For 7 crystals that contain calcium, the table lists band gaps. These are calculated values, obtained with PBE+D4 in VASP. The structures had already been relaxed with PBEsol before any of these calculations. The mean atomic masses come straight from the chemical formulae rather than from the calculations.

| crystal | structure | mean atomic mass (u) | band gap (eV) |
|---|---|---|---|
| SrCaSi | Pnma | 51.9 | 0.4 |
| Ca2BrN | R-3m | 43.5 | 2.4 |
| CaAl2Si2 | P-3m1 | 30.0 | 0.0 |
| CaSO4 | F-43m | 22.7 | 5.0 |
| CaMgSi2O6 | R-3 | 21.7 | 5.3 |
| CaMgSiCO6 | R3 | 20.0 | 4.2 |
| CaMgC2O6 | R-3 | 18.4 | 5.1 |

Of all the crystals here, CaMgSi2O6 has the largest band gap (5.3 eV) and CaAl2Si2 the smallest (0.0 eV). If you compare two crystals, the one with the larger band gap usually has the lower mean atomic mass. There are exceptions, such as SrCaSi compared with CaAl2Si2. The band gap is larger for SrCaSi, at 0.4 eV rather than 0.0 eV, and yet the mean atomic mass is higher, at 51.9 u rather than 30.0 u.